## Computed volume per atom, band gap and formation energy for crystals of four elements

The following table holds calculated volume per atom, band gap and formation energy for 9 crystals of four elements. CP2K was used with PBE+D3 for all of them.

| crystal | structure | volume per atom (Å³) | band gap (eV) | formation energy (eV/atom) |
|---|---|---|---|---|
| Cu3SbP2Cl2 | Fmm2 | 20.411 | 0.0 | -0.11 |
| GaInSbAs | R3m | 29.660 | 0.0 | -0.14 |
| Sr2InTlHg4 | R-3m | 27.572 | 0.0 | -0.44 |
| Al5GaAs2N4 | P31m | 14.173 | 0.2 | -0.73 |
| Al3Ga4SbAs6 | I-4m2 | 24.281 | 0.6 | -0.37 |
| SiGe2SnO8 | Pmmm | 10.054 | 1.0 | -1.73 |
| Mg2Cd2Te3Se | C2 | 32.552 | 1.3 | -0.73 |
| BaNa3Sr2P3 | Amm2 | 26.326 | 1.3 | -0.87 |
| SrLiB3S6 | Cc | 20.576 | 2.9 | -1.01 |

No crystal in the table has a formation energy above that of Cu3SbP2Cl2, which is -0.11 eV/atom. No crystal has one below that of SiGe2SnO8, which is -1.73 eV/atom. The band gap and the formation energy tend to move in opposite directions. There may be exceptions. The tendency does not hold for Mg2Cd2Te3Se and SiGe2SnO8. The band gap of Mg2Cd2Te3Se is 1.3 eV, that of SiGe2SnO8 is 1.0 eV. The formation energy of Mg2Cd2Te3Se is -0.73 eV/atom, that of SiGe2SnO8 is -1.73 eV/atom, so it is higher for Mg2Cd2Te3Se. Split the table into two groups. The 3 crystals that contain antimony have a mean formation energy of -0.21 eV/atom. The rest have a mean of -0.92 eV/atom.